Band gaps across a set of crystals that contain tin

For 10 crystals that contain tin, the table gives band gaps as calculated with MS2 in VASP 6.6.1. All structures come from an earlier relaxation with PBEsol, a different method. Unlike the other columns, the mean atomic mass comes from the formula, not from the calculations.

| crystal | mean atomic mass (u) | band gap (eV) |
|---|---|---|
| Ge5SnN8 (Pm) | 42 | 1.8 |
| HfSnO4 (R-3m) | 60 | 2.6 |
| Si2GeSnC2 (P3m1) | 45 | 0.0 |
| Si3Ge2Sn (Imm2) | 58 | 0.6 |
| In2CuSn (Heusler) | 103 | 0.0 |
| ZrSnPb2O6 (I4mm) | 72 | 2.4 |
| Sc5Sn3 (P6_3/mcm) | 73 | 0.0 |
| Si2GeSnO8 (P2) | 31 | 3.3 |
| InSn (NiAs type) | 117 | 0.0 |
| Ag3Sn (Pmmn) | 111 | 0.0 |

A tendency is clear: where the band gap is larger, the mean atomic mass is mostly lower. Compare ZrSnPb2O6 with Si2GeSnC2: ZrSnPb2O6 has the larger band gap, 2.4 eV against 0.0 eV, and still its mean atomic mass (72 u) is higher than that of Si2GeSnC2 (45 u). On average, the band gap is 2.8 eV for the 3 crystals that contain oxygen and 0.3 eV for the others.

These calculations say nothing about whether each crystal can be made, and a few exist only on paper.